What follows is a table of 12 crystals that contain nickel. The density of states near the Fermi level and degree of spin polarisation near the Fermi level given for each were calculated in GPAW 26.7.0 with PBE. The structures used here are not relaxed with the present method but had been relaxed earlier with PBEsol.

| crystal | structure | DOS within 0.2 eV of the Fermi level (states/eV per atom) | degree of spin polarisation (%) |
|---|---|---|---|
| MnFeCo2Ni4 | Pmm2 | 1.03 | 1.65 |
| Mn2Fe5Ni | Amm2 | 1.54 | 1.94 |
| MnNiPt | P3m1 | 1.24 | 5.73 |
| HfCoNiSi2 | I-4m2 | 0.67 | 6.68 |
| CoNiPtRu | Pmm2 | 1.23 | 9.73 |
| CaCoNiP2 | I-4m2 | 0.69 | 31.80 |
| CaCoNiSb2 | I-4m2 | 0.79 | 33.15 |
| CaCoNiAs2 | I-4m2 | 0.74 | 35.58 |
| MnCoNi6 | Pmm2 | 1.17 | 54.84 |
| Co2NiAg | P3m1 | 1.03 | 68.30 |
| NiPt | P-3m1 | 1.87 | 72.73 |
| FeCoNi6 | P4/mmm | 1.25 | 75.16 |

- The degree of spin polarisation near the Fermi level spans a range from 1.65 % for MnFeCo2Ni4 up to 75.16 % for FeCoNi6.
- For the crystals at hand, the density of states near the Fermi level does not follow the degree of spin polarisation near the Fermi level in any recognisable way.
- Consider the series CaCoNiP2 31.80 %, CaCoNiAs2 35.58 %, CaCoNiSb2 33.15 %. One element is replaced by the next one down its group, but the degree of spin polarisation near the Fermi level does not change in one direction throughout.